For 11 films that contain sulfur, the surface energy, electron affinity and band gap were calculated with PBEsol using VASP, and the results are collected in the table below.

| crystal | crystal structure | film | surface energy (J/m²) | electron affinity (eV) | band gap (eV) |
|---|---|---|---|---|---|
| PtS(101) | P4_2/mmc | 9.0 Å | 0.95 | 5.1 | 0.30 |
| ScAgS2(11-20) | R3m | 5.5 Å | 0.64 | 4.1 | 1.50 |
| Li2S(110) | antifluorite | 16.1 Å | 0.58 | 2.0 | 3.38 |
| ZrHfS4(010) | P2_1/c | 9.4 Å | 0.57 | 5.6 | 0.75 |
| CuSbS2(100) | Pnma | 15.0 Å | 0.47 | 4.9 | 0.22 |
| BaAg2S2(11-20) | P-3m1 | 4.3 Å | 0.44 | 2.6 | 1.30 |
| ZnBe3Se2S2(11-20) | R3m | 3.6 Å | 0.36 | 2.8 | 3.62 |
| HgPbS2(11-20) | R3m | 6.1 Å | 0.26 | 4.1 | 1.37 |
| Ge3TeSeS(11-20) | P3m1 | 4.0 Å | 0.24 | 3.9 | 0.86 |
| Zn3Cd2Te2S3(11-20) | R3m | 4.1 Å | 0.20 | 3.3 | 2.51 |
| ZnHg2Te2S(010) | Imm2 | 4.4 Å | 0.18 | 3.8 | 1.01 |

The band gap ranges from 0.22 eV for CuSbS2(100) to 3.62 eV for ZnBe3Se2S2(11-20). As a general tendency, rather than a rule, the crystals with a larger band gap are those with a smaller electron affinity. Compared with ZnHg2Te2S(010), ScAgS2(11-20) has the larger band gap (1.50 eV against 1.01 eV) and nevertheless the larger electron affinity (4.1 eV against 3.8 eV), contrary to the tendency.